## The Grüneisen parameter, c-axis product of resistivity and mean free path and basal-plane Drude plasma energy of crystals that contain titanium compared

For this exercise we take 10 crystals that contain titanium and tabulate their Grüneisen parameter, c-axis product of resistivity and mean free path and basal-plane Drude plasma energy, values that were calculated with PBEsol using VASP.

| crystal | Grüneisen parameter at 300 K | c-axis product of resistivity and mean free path (×10⁻¹⁶ Ω m²) | basal-plane Drude plasma energy (eV) |
|---|---|---|---|
| TiH2 (I4/mmm) | 1.118 | 13.7 | 3.11 |
| NaTiS2 (R-3m) | 1.539 | 162.3 | 4.13 |
| Hf2TiC3 (P-3m1) | 1.595 | 23.2 | 3.54 |
| Hf2TiC2N (P-3m1) | 1.622 | 25.2 | 5.68 |
| Ti2RuMo (P4/mmm) | 1.648 | 8.2 | 6.95 |
| TiGa3 (I4/mmm) | 1.759 | 15.2 | 4.81 |
| TiTaNbC3 (I4mm) | 1.764 | 8.5 | 6.45 |
| Zr2TiN3 (I4/mmm) | 1.792 | 10.5 | 7.84 |
| Ti2VC3 (I4/mmm) | 1.830 | 11.3 | 4.34 |
| Ti2CuRu (P4/mmm) | 1.867 | 7.9 | 4.19 |

There is a general tendency for the c-axis product of resistivity and mean free path to be smaller in crystals whose Grüneisen parameter is larger, even if not every pair follows it. Hf2TiC2N and TiH2 go against this tendency. Hf2TiC2N has the larger Grüneisen parameter (1.622 against 1.118), yet its c-axis product of resistivity and mean free path is larger: 25.2 ×10⁻¹⁶ Ω m² against 13.7 ×10⁻¹⁶ Ω m². The Grüneisen parameter is largest for Ti2CuRu, at 1.867, and smallest for TiH2, at 1.118.